**Crystals that contain strontium and their effective hole mass and band gap**

This section reports the effective hole mass and band gap of 11 crystals that contain strontium. The values were computed at the r2SCAN level using VASP 6.6.1. The geometries used here come from an earlier relaxation with PBEsol. The mean atomic mass is determined by the formula and does not depend on the calculations.

| crystal | hole mass (mₑ) | band gap (eV) | mean atomic mass (u) |
|---|---|---|---|
| SrCaSb4O12 (P-31m) | 3.4 | 3.51 | 44.82 |
| Sr3HfTi2O9 (P4/mmm) | 1.4 | 2.24 | 45.41 |
| BaSrZr2O6 (Amm2) | 1.3 | 3.83 | 50.34 |
| BaSrHf2O6 (Cmmm) | 1.2 | 4.20 | 67.79 |
| SrTaPbBiO6 (Amm2) | 0.7 | 1.70 | 78.07 |
| Sr2NbInO6 (P4/mmm) | 0.6 | 0.38 | 47.90 |
| SrTiSnPbO6 (Pmmm) | 0.6 | 3.13 | 55.74 |
| SrHfTiPbO6 (Pmmm) | 0.5 | 2.68 | 61.72 |
| NaSrSb (P-62m) | 0.3 | 1.42 | 77.46 |
| BaSrMg4Sb4 (C2/m) | 0.3 | 1.23 | 80.92 |
| SrPbO2 (P4/mmm) | 0.1 | 0.47 | 81.70 |

In general, the effective hole mass falls as the mean atomic mass rises, though not in every case. The tendency does not hold for SrTaPbBiO6 and SrHfTiPbO6. Of the two, SrTaPbBiO6 has the higher mean atomic mass, at 78.07 u compared with 61.72 u. Its effective hole mass, however, is larger: 0.7 mₑ compared with 0.5 mₑ. The effective hole mass ranges from 0.1 mₑ for SrPbO2 to 3.4 mₑ for SrCaSb4O12. The mean atomic mass hardly separates SrCaSb4O12 (44.82 u) from Sr3HfTi2O9 (45.41 u). The effective hole mass does, with 3.4 mₑ against 1.4 mₑ. The calculations leave open whether all of these crystals can be made. Some exist only on paper.